## Current results on gap between filled and empty levels and substitution energy for tellurium-doped crystals

This report covers 12 tellurium-doped crystals. For each of them I calculated the gap between filled and empty levels and substitution energy with PBEsol in the unnamed code, and the table gives the values.

```json
[
  {"crystal": "Ga2Se2S", "crystal structure": "Imm2", "defect": "Te-doped, cell of 45 atoms", "gap between filled and empty levels (eV)": 1.24, "substitution energy (eV)": 0.62},
  {"crystal": "ZnS", "crystal structure": "R3m", "defect": "Te-doped, cell of 30 atoms", "gap between filled and empty levels (eV)": 1.75, "substitution energy (eV)": 1.28},
  {"crystal": "SiC", "crystal structure": "zinc blende", "defect": "Te-doped, cell of 32 atoms", "gap between filled and empty levels (eV)": 0.00, "substitution energy (eV)": 6.32},
  {"crystal": "GeO2", "crystal structure": "rutile", "defect": "Te-doped, cell of 24 atoms", "gap between filled and empty levels (eV)": 0.61, "substitution energy (eV)": 4.11},
  {"crystal": "Hf3N4", "crystal structure": "I-43d", "defect": "Te-doped, cell of 56 atoms", "gap between filled and empty levels (eV)": 1.14, "substitution energy (eV)": 7.89},
  {"crystal": "K3NaSe2O8", "crystal structure": "P-3m1", "defect": "Te-doped, cell of 42 atoms", "gap between filled and empty levels (eV)": 3.28, "substitution energy (eV)": 0.42},
  {"crystal": "CdGeAs2", "crystal structure": "I-42d", "defect": "Te-doped, cell of 32 atoms", "gap between filled and empty levels (eV)": 0.00, "substitution energy (eV)": 0.43},
  {"crystal": "Ag2HgSiSe2S2", "crystal structure": "C2", "defect": "Te-doped, cell of 32 atoms", "gap between filled and empty levels (eV)": 0.18, "substitution energy (eV)": 0.43},
  {"crystal": "Mg2Si2AsP3", "crystal structure": "C2", "defect": "Te-doped, cell of 64 atoms", "gap between filled and empty levels (eV)": 0.00, "substitution energy (eV)": 0.90},
  {"crystal": "SnO2", "crystal structure": "Pa-3", "defect": "Te-doped, cell of 24 atoms", "gap between filled and empty levels (eV)": 1.56, "substitution energy (eV)": 2.55},
  {"crystal": "ScInS2", "crystal structure": "P6_3/mmc", "defect": "Te-doped, cell of 32 atoms", "gap between filled and empty levels (eV)": 0.52, "substitution energy (eV)": 1.25},
  {"crystal": "TaCu3Se4", "crystal structure": "P-43m", "defect": "Te-doped, cell of 32 atoms", "gap between filled and empty levels (eV)": 1.46, "substitution energy (eV)": 0.54}
]
```

For the 3 entries that contain silicon, I get a mean gap between filled and empty levels of 0.06 eV. The other crystals give a mean of 1.28 eV. Knowing the gap between filled and empty levels of a crystal here tells me little about its substitution energy. Each defect here is neutral, and its energy assumes that atoms are exchanged with the pure elements.